The mean nearest-neighbour distance and lattice thermal conductivity at 300 K of crystals that contain selenium, as calculated

Here are 6 crystals that contain selenium with their mean nearest-neighbour distance and lattice thermal conductivity at 300 K, calculated with r2SCAN+D3(BJ) using VASP. As for the mean atomic mass, that is taken from the formula rather than calculated.

| crystal | structure | mean nearest-neighbour distance (Å) | mean atomic mass (u) | lattice thermal conductivity at 300 K (W/(m K)) |
|---|---|---|---|---|
| SnSe2 | CdI2 type | 2.71 | 92.22 | 6.8 |
| InSe | R3m | 2.64 | 96.90 | 8.8 |
| GaSe | P-6m2 | 2.44 | 74.35 | 16.9 |
| AlSe | P-6m2 | 2.44 | 52.98 | 24.5 |
| MoSeS | P-6m2 | 2.45 | 68.99 | 46.5 |
| BSe | P-3m1 | 1.89 | 44.89 | 75.8 |

Crystals with a higher mean atomic mass mostly have a lower lattice thermal conductivity at 300 K, though not in every case. Against this, InSe has a higher mean atomic mass than SnSe2 (96.90 u against 92.22 u), while its lattice thermal conductivity at 300 K is higher: 8.8 W/(m K) against 6.8 W/(m K). Looking at lattice thermal conductivity at 300 K, BSe comes out highest at 75.8 W/(m K) and SnSe2 lowest at 6.8 W/(m K).